Films with (11-20) faces: mean nearest-neighbour distance and surface energy

This table lists the mean nearest-neighbour distance and surface energy of 7 films with (11-20) faces, which I calculated with vdW-DF-C09 in SIESTA 5.4.2.

| crystal | crystal structure | film | mean nearest-neighbour distance (Å) | surface energy (J/m²) |
|---|---|---|---|---|
| Tl2BrCl(11-20) | R-3m | 4.5 Å | 2.99 | 0.2 |
| YTlS2(11-20) | R-3m | 4.0 Å | 2.70 | 0.8 |
| LaAl2Ge2(11-20) | P-3m1 | 6.5 Å | 2.66 | 1.1 |
| Y2In(11-20) | P6_3/mmc | 10.6 Å | 3.17 | 1.3 |
| NiAs(11-20) | NiAs type | 7.2 Å | 2.35 | 1.4 |
| AlN(11-20) | wurtzite | 4.7 Å | 1.84 | 2.9 |
| HfTiC(11-20) | R3m | 4.7 Å | 2.09 | 3.3 |

- Crystals with a higher surface energy mostly have a smaller mean nearest-neighbour distance.
- Y2In(11-20) has a higher surface energy than YTlS2(11-20) (1.3 J/m² against 0.8 J/m²), yet its mean nearest-neighbour distance is larger (3.17 Å against 2.70 Å).
- In this table Y2In(11-20) reaches the largest mean nearest-neighbour distance, 3.17 Å, while AlN(11-20) has the smallest mean nearest-neighbour distance, 1.84 Å.